# Exercise: comparing Young's modulus and volume per atom across crystals that contain cadmium

Let us work through a set of 7 crystals that contain cadmium. Their Young's modulus and volume per atom were calculated with SevenNet at the SevenNet-0+D3(BJ) level and are listed below.

```
crystal      structure  Young's modulus (GPa)  volume per atom (Å³)
ZnCdHgTe3         P3m1                     25                32.488
Mg2CdCl6         P-31m                     26                23.632
Mg3ZnCd2Se6         P1                     41                26.270
Cd2HgF6           C2/c                     41                13.820
Mg2Zn3Cd2S7        R3m                     58                21.818
ZnBe2Cd3S6          P1                     68                19.865
Mg3Zn4CdO8          Pm                    102                12.548
```

Now compare volume per atom with Young's modulus. On the whole, the crystals with a larger volume per atom are the ones whose Young's modulus is lower. A departure from this is found for Mg2Zn3Cd2S7 and Cd2HgF6. Although the volume per atom of Mg2Zn3Cd2S7 is larger (21.818 Å³ versus 13.820 Å³), its Young's modulus is higher (58 GPa versus 41 GPa). Of all the crystals listed, Mg3Zn4CdO8 has the highest Young's modulus, 102 GPa, while ZnCdHgTe3 has the lowest, 25 GPa.